**Calculated minimum optical phonon frequency and Debye temperature of crystals of three elements**

The minimum optical phonon frequency and Debye temperature listed here for 15 crystals of three elements are calculated values. We obtained them with SevenNet-0 in SevenNet.

| crystal | min. optical phonon at Γ (cm⁻¹) | elastic Debye temperature (K) |
|---|---|---|
| ScFeO3 (R-3) | 162.23 | 594.74 |
| Al2PN (P3m1) | 153.38 | 482.06 |
| HfTi4N4 (I4/m) | 121.60 | 599.21 |
| HfGeO4 (P-42_1m) | 108.37 | 532.28 |
| HfVN2 (P-6m2) | 104.57 | 439.04 |
| Ni3IrSi4 (Pm) | 101.25 | 336.37 |
| Ta2WN3 (Amm2) | 82.81 | 443.16 |
| FeCoPt2 (Pmmm) | 74.67 | 291.98 |
| Li2ZnGe (Cmcm) | 60.35 | 287.31 |
| Pd4Si3Ge (P2_1/m) | 55.45 | 247.81 |
| ThAlRh (P-62m) | 51.26 | 163.07 |
| Ga7As2P5 (R3m) | 32.98 | 308.16 |
| Lu2Zr2O7 (Fd-3m) | -34.83 | 472.99 |
| Ge6SeS5 (P2/m) | -147.78 | 255.02 |
| ThNi2H2 (P6/mmm) | -186.30 | 258.09 |

The highest minimum optical phonon frequency here is that of ScFeO3, 162.23 cm⁻¹, and the lowest is that of ThNi2H2, -186.30 cm⁻¹. Across the table, a higher minimum optical phonon frequency tends to go with a higher Debye temperature. FeCoPt2 and Lu2Zr2O7 are an example where the tendency fails: the minimum optical phonon frequency of FeCoPt2 is higher (74.67 cm⁻¹ against -34.83 cm⁻¹), and still its Debye temperature, 291.98 K, is lower than the 472.99 K found for Lu2Zr2O7. Likewise, the minimum optical phonon frequency of ThAlRh (51.26 cm⁻¹) is higher than the minimum optical phonon frequency of ThNi2H2 (-186.30 cm⁻¹), whereas the Debye temperature of ThAlRh (163.07 K) is lower than that of ThNi2H2 (258.09 K). The phonon frequencies below follow the usual convention: a negative number denotes an imaginary frequency. Any structure with one is not stable in the form shown.